Calculated density, elastic constant C13 and elastic constant C33 of crystals of three elements

Table contents: density, elastic constant C13 and elastic constant C33 of 11 crystals of three elements, from SevenNet-l3i5 calculations performed with SevenNet 0.13.0.

| crystal | density (g/cm³) | C13 (GPa) | C33 (GPa) |
|---|---|---|---|
| NaBeAs (P6_3/mmc) | 3.094 | 11.6 | 49.39 |
| KCuF2 (P4/mmm) | 3.676 | 23.9 | 78.10 |
| YAlO3 (P3m1) | 4.316 | 49.6 | 59.24 |
| CdCuO2 (P4/mmm) | 7.322 | 51.3 | 184.20 |
| LiNi2Si (P6_3/mmc) | 5.194 | 78.5 | 161.33 |
| Si2Ge3C (I-4m2) | 4.288 | 83.9 | 149.30 |
| Hf2Ti6C5 (R-3m) | 6.845 | 101.2 | 275.27 |
| YGaO3 (P6_3/mmc) | 5.358 | 141.4 | 226.04 |
| AlGa2N3 (I-4m2) | 5.078 | 142.6 | 245.83 |
| Ta2NbN3 (P-6) | 11.736 | 153.0 | 549.66 |
| VMoN2 (P3m1) | 7.591 | 202.1 | 690.95 |

The highest density is found for Ta2NbN3, the lowest density for NaBeAs. In most cases the density is higher where the elastic constant C33 is higher. Compared with CdCuO2, AlGa2N3 has a higher elastic constant C33 (245.83 GPa against 184.20 GPa), while its density is lower (5.078 g/cm³ against 7.322 g/cm³). The 3 crystals that contain nitrogen have a mean density of 8.135 g/cm³, against 5.012 g/cm³ for the remainder.